## Table of minimum direct gap, formation energy and effective hole mass for crystals of space group C2 that contain oxygen

For 10 crystals of space group C2 that contain oxygen we computed the minimum direct gap, formation energy and effective hole mass at the PBE level in Quantum ESPRESSO. The results are given in the following table. We list the mean atomic mass for reference. It is taken from the formula rather than computed.

| crystal | minimum direct gap (eV) | mean atomic mass (u) | formation energy (eV/atom) | hole mass (mₑ) |
|---|---|---|---|---|
| LaLuTa2O8 | 4.21 | 67 | -3.2305 | 2.0 |
| LuYTa2O8 | 4.23 | 63 | -3.2652 | 1.9 |
| LaYTa2O8 | 4.21 | 60 | -3.2340 | 2.0 |
| YScTa2O8 | 3.93 | 52 | -3.1805 | 2.1 |
| LiTaNbAgO6 | 2.67 | 48 | -2.2481 | 2.5 |
| Ca2WMoO8 | 3.29 | 41 | -2.5529 | 3.6 |
| Si3SnO8 | 3.49 | 28 | -2.4128 | 4.1 |
| ScGaSi2O7 | 4.01 | 26 | -2.7154 | 2.2 |
| AlInN2O8 | 3.37 | 25 | -0.7172 | 3.6 |
| GeCO4 | 4.04 | 25 | -1.2473 | 4.0 |

Of all the crystals listed, AlInN2O8 has the highest formation energy at -0.7172 eV/atom, while LuYTa2O8 has the lowest at -3.2652 eV/atom. There is a tendency for a larger effective hole mass to come with a higher formation energy, with some exceptions.

The trend does not hold for Si3SnO8 and AlInN2O8. The effective hole mass is 4.1 mₑ for Si3SnO8 and 3.6 mₑ for AlInN2O8, while the formation energy is -2.4128 eV/atom for Si3SnO8, which is lower than the -0.7172 eV/atom of AlInN2O8. The 5 crystals that contain tantalum have a mean formation energy of -3.0317 eV/atom, compared with -1.9291 eV/atom for the others.